What follows is a table of 12 crystals that contain caesium together with their band gap, formation energy and effective electron mass, each value calculated with PBE in VASP.

```
crystal       structure  band gap (eV)  formation energy (eV/atom)  electron mass (mₑ)
CsAlH4             Pnma          5.064                      -0.227               1.101
CsRb3PbCl6         R-3c          4.197                      -1.776               1.342
Cs3Na2Br5        I4/mmm          3.614                      -1.686               0.409
CsLiI2            P-3m1          3.500                      -1.393               0.356
Cs4PbTeC            R3m          1.068                       0.037               1.591
CsRbHgPdI6     P4_2/mmc          0.956                      -0.881               0.491
Cs2AgBi            Cmcm          0.717                      -0.340               0.186
Cs2SnI4Cl2       I4/mmm          0.629                      -1.204               0.402
Cs2SnI3Br3         Fmm2          0.581                      -1.197               0.348
Cs2HfWCl6         P-3m1          0.532                      -1.296               0.118
Cs2LiSbI4Br2         Pm          0.495                      -1.188               0.200
CsSnIBrCl        P4/mmm          0.443                      -1.269               0.113
```

Looking at the band gap column, CsAlH4 stands at the top with 5.064 eV, whereas CsSnIBrCl, at 0.443 eV, has the smallest band gap of the table. Comparing the columns shows that a larger effective electron mass mostly accompanies a larger band gap, even if the pattern has exceptions. The comparison between CsAlH4 and Cs4PbTeC departs from this pattern, since CsAlH4 has the larger band gap, 5.064 eV against 1.068 eV, while its effective electron mass is smaller, 1.101 mₑ against 1.591 mₑ.